# Calculated mean nearest-neighbour distance and surface energy of films with (11-20) faces

For this part of the work we calculated the mean nearest-neighbour distance and surface energy of 10 films with (11-20) faces, using SevenNet-0+D3(BJ) as implemented in SevenNet 0.13.0, and the results are collected in the table below.

| crystal | crystal structure | film | mean nearest-neighbour distance (Å) | surface energy (J/m²) |
|---|---|---|---|---|
| BaNiF6(11-20) | R-3m | 11.0 Å | 1.917 | 0.28 |
| MgHgTe2(11-20) | R3m | 4.6 Å | 2.747 | 0.31 |
| Zn5Te2Se2S(11-20) | R3m | 8.1 Å | 2.438 | 0.46 |
| NaYSO(11-20) | P3m1 | 8.5 Å | 2.203 | 0.54 |
| BaCaS2(11-20) | R-3m | 4.2 Å | 2.730 | 0.76 |
| Al2AsP(11-20) | P3m1 | 9.8 Å | 2.373 | 0.90 |
| CaIn2P2(11-20) | P6_3/mmc | 8.0 Å | 2.606 | 0.90 |
| La3YO6(11-20) | P3m1 | 5.8 Å | 2.245 | 1.31 |
| MgZnO2(11-20) | P3m1 | 4.9 Å | 1.919 | 1.46 |
| ScAlInN3(11-20) | P3m1 | 7.8 Å | 2.057 | 2.10 |

Knowing the surface energy of a crystal in this table tells us little about its mean nearest-neighbour distance. Of all the entries, ScAlInN3(11-20) shows the highest surface energy, namely 2.10 J/m², and BaNiF6(11-20) the lowest, namely 0.28 J/m².